In this section we turn to 7 crystals of space group I4mm that contain fluorine, whose band gap and lattice parameter a were calculated with PBE using VASP and are set out in the table below.

| crystal | band gap (eV) | a (Å) |
|---|---|---|
| Sr2ScS3F | 1.860 | 5.004 |
| BaSr3Cl4F4 | 5.759 | 6.001 |
| K2OsBrF5 | 0.000 | 6.489 |
| Ba3SrCl4F4 | 5.512 | 6.182 |
| Cs2CdCl3F | 3.284 | 5.402 |
| KNaCoF4 | 0.000 | 5.794 |
| KNaNiF4 | 1.738 | 5.675 |

Of the crystals listed, K2OsBrF5 has the largest lattice parameter a, 6.489 Å, and Sr2ScS3F the smallest, at 5.004 Å. As far as this set of crystals is concerned, the band gap gives no clear indication of the lattice parameter a.